Results for gallium-doped crystals: change in volume per atom and maximum gap near the Fermi level

The table lists the change in volume per atom and maximum gap near the Fermi level of 14 gallium-doped crystals. I calculated all values with r2SCAN in GPAW.

<table>
<tr><th>crystal</th><th>crystal structure</th><th>defect</th><th>change in volume (%)</th><th>max. gap near the Fermi level (eV)</th></tr>
<tr><td>AlF3</td><td>R-3c</td><td>Ga-doped, cell of 32 atoms</td><td>1.183</td><td>8.170</td></tr>
<tr><td>SiC</td><td>P6_3mc</td><td>Ga-doped, cell of 32 atoms</td><td>1.357</td><td>2.329</td></tr>
<tr><td>GeC</td><td>zinc blende</td><td>Ga-doped, cell of 32 atoms</td><td>0.439</td><td>1.919</td></tr>
<tr><td>C</td><td>Ia-3</td><td>Ga-doped, cell of 32 atoms</td><td>6.170</td><td>1.409</td></tr>
<tr><td>ZnTe</td><td>zinc blende</td><td>Ga-doped, cell of 32 atoms</td><td>1.358</td><td>1.383</td></tr>
<tr><td>ZrSiC2</td><td>R3m</td><td>Ga-doped, cell of 28 atoms</td><td>1.280</td><td>1.343</td></tr>
<tr><td>Cd4Se3S</td><td>P-43m</td><td>Ga-doped, cell of 32 atoms</td><td>-0.208</td><td>1.014</td></tr>
<tr><td>ZnCdSe2</td><td>P3m1</td><td>Ga-doped, cell of 32 atoms</td><td>1.349</td><td>0.844</td></tr>
<tr><td>Si7Ge</td><td>P-43m</td><td>Ga-doped, cell of 32 atoms</td><td>0.133</td><td>0.574</td></tr>
<tr><td>Si3Ge4Sn</td><td>P-43m</td><td>Ga-doped, cell of 32 atoms</td><td>-1.406</td><td>0.554</td></tr>
<tr><td>GeTe</td><td>R3m</td><td>Ga-doped, cell of 32 atoms</td><td>-0.636</td><td>0.331</td></tr>
<tr><td>Si5Ge3</td><td>Cm</td><td>Ga-doped, cell of 32 atoms</td><td>0.439</td><td>0.320</td></tr>
<tr><td>CdAs2</td><td>I4_122</td><td>Ga-doped, cell of 24 atoms</td><td>-0.683</td><td>0.300</td></tr>
<tr><td>Si2GeSn</td><td>R3m</td><td>Ga-doped, cell of 28 atoms</td><td>-1.716</td><td>0.220</td></tr>
</table>

Crystals with a larger change in volume per atom mostly have a larger maximum gap near the Fermi level as well. Ga-doped ZnTe does not follow this: its change in volume per atom is larger than that of Ga-doped AlF3 (1.358 % against 1.183 %), yet its maximum gap near the Fermi level is smaller (1.383 eV against 8.170 eV).